The table lists ionisation energy, electron affinity, surface energy and band gap for 8 films with (110) faces, calculated with PBEsol in ABINIT.

```
crystal      crystal structure    film  ionisation energy (eV)  electron affinity (eV)  surface energy (J/m²)  band gap (eV)
BP(110)            zinc blende   9.6 Å                     5.6                   5.178                  2.200          0.393
ZrHfO4(110)             I4_1/a   5.4 Å                     5.3                   2.427                  1.772          2.883
AlP(110)           zinc blende   9.7 Å                     5.7                   4.831                  1.008          0.895
LiVF4(110)              I4_1/a   6.9 Å                     4.6                   3.921                  0.408          0.717
CdSe(110)          zinc blende   8.6 Å                     5.7                   4.367                  0.331          1.341
RbH(110)             rock salt   8.4 Å                     3.1                   0.874                  0.270          2.269
NaI(110)             rock salt  11.3 Å                     5.6                   2.380                  0.231          3.175
RbBr(110)            rock salt   9.7 Å                     5.5                   1.693                  0.209          3.827
```

As a rule, though not without exceptions, the ionisation energy is higher for crystals whose electron affinity is larger. The comparison of BP(110) with CdSe(110) runs against the tendency: the electron affinity of BP(110) is larger (5.178 eV against 4.367 eV), whereas its ionisation energy is lower (5.6 eV against 5.7 eV). The same kind of deviation appears for LiVF4(110) and NaI(110). With 3.921 eV, LiVF4(110) has the larger electron affinity of the two (against 2.380 eV for NaI(110)), and yet its ionisation energy of 4.6 eV is lower than the value of 5.6 eV for NaI(110).